### A table of crystals that contain vanadium with their formation energy, density and volume per atom

For 16 crystals that contain vanadium, the formation energy, density and volume per atom given below were calculated with SevenNet-l3i5 using SevenNet.

| crystal | structure | formation energy (eV/atom) | density (g/cm³) | volume per atom (Å³) |
|---|---|---|---|---|
| TiVC2 | R-3m | -0.70 | 5.333 | 9.56 |
| HfV3N4 | Pm-3m | -1.15 | 8.315 | 9.67 |
| TaV3B4 | P-1 | -0.80 | 8.036 | 9.74 |
| Ta3Nb4VN8 | Cm | -1.09 | 10.317 | 10.84 |
| ZrVN2 | P4/mmm | -1.24 | 6.504 | 10.86 |
| VWN | R3m | -0.40 | 12.028 | 11.45 |
| V2GeC | P6_3/mmc | -0.52 | 6.477 | 11.96 |
| TiV3Co4Si4 | Pm | -0.68 | 6.166 | 12.32 |
| VCo2PdSi2 | P2_1/m | -0.57 | 7.386 | 12.42 |
| V6AlP | Pm-3 | -0.39 | 5.826 | 12.95 |
| VWMoSi6 | Fmm2 | -0.43 | 6.887 | 13.38 |
| TiVSi2Ge2 | F222 | -0.36 | 5.825 | 14.27 |
| V2Pd3PtGe2 | Pm | -0.34 | 10.529 | 15.01 |
| Nb3V3As2 | R32 | -0.34 | 7.822 | 15.43 |
| ZrHf3V2Re6 | P3m1 | -0.41 | 14.823 | 17.23 |
| VTl2CS | P-6m2 | 0.20 | 8.763 | 19.09 |

Comparing any two crystals, the one with the larger volume per atom usually has the higher formation energy too. The tendency does not hold for ZrVN2 and TiVC2. Although ZrVN2 has the larger volume per atom, 10.86 Å³ compared with 9.56 Å³, its formation energy of -1.24 eV/atom is lower than the -0.70 eV/atom of TiVC2. VCo2PdSi2 and VWN also do not follow the rule. Judged by volume per atom, VCo2PdSi2 ranks above VWN (12.42 Å³ against 11.45 Å³), whereas its formation energy is lower than that of VWN, at -0.57 eV/atom compared with -0.40 eV/atom.